Volume per atom and formation energy for crystals that contain platinum

This table collects 9 crystals that contain platinum together with their volume per atom and formation energy. The values come from calculations with PBEsol, run in CP2K 2026.2. A word of caution: whether all of these crystals can be made is not something these calculations can show. Some of them are only on paper.

```
crystal        structure  volume per atom (Å³)  formation energy (eV/atom)
Sr2TiPtO6           I4/m                 12.11                       -2.45
Ti3Co4Pt            R-3m                 12.46                       -0.46
CoPtSi2             P2_1                 12.52                       -0.46
PtRhSi      half-Heusler                 14.84                       -0.77
ZrPt6Si6          P6/mmm                 15.43                       -0.47
Pt4GePb            P-6m2                 16.90                        0.08
YTaPt2              Amm2                 18.78                       -0.79
La2PdPtSi4          Amm2                 19.73                       -0.80
Rb4PdPtCl8        I4/mmm                 32.28                       -1.44
```

The largest volume per atom belongs to Rb4PdPtCl8 (32.28 Å³), and the smallest to Sr2TiPtO6 (12.11 Å³). The formation energy does not follow the volume per atom in any clear way for these crystals.